# Elastic constant C12 and volume per atom across crystals that contain zinc, computed values

This report covers 11 crystals that contain zinc. Their elastic constant C12 and volume per atom were obtained from CHGNet 0.3.0 calculations carried out with the chgnet package.

```
crystal       structure  C12 (GPa)  volume per atom (Å³)
ZnSe           wurtzite      40.15                23.720
ZnSnP2            I-42d      54.21                23.210
LuZn          CsCl type      54.35                21.472
LiZnAs     half-Heusler      34.38                17.801
LiZnP      half-Heusler      44.64                15.696
MgZnCd2O4           R3m      69.54                14.683
ZnCu          CsCl type      93.54                12.951
ZnO            wurtzite     107.27                12.400
MgZn2O3            P3m1      88.10                12.370
Mg3ZnO4           Pm-3m      93.82                 9.776
ZnAl2O4          spinel     155.46                 9.759
```

ZnSe has the largest volume per atom in the table, at 23.720 Å³, and ZnAl2O4 has the smallest volume per atom, at 9.759 Å³. If you compare two crystals from the table, the one with the higher elastic constant C12 usually has the smaller volume per atom. An example that breaks the trend is ZnSnP2, which has a higher elastic constant C12 than LiZnAs (54.21 GPa and 34.38 GPa) but a volume per atom that is larger (23.210 Å³ and 17.801 Å³). For the 5 crystals that contain oxygen, the volume per atom averages 11.798 Å³, compared with 19.142 Å³ for all the others.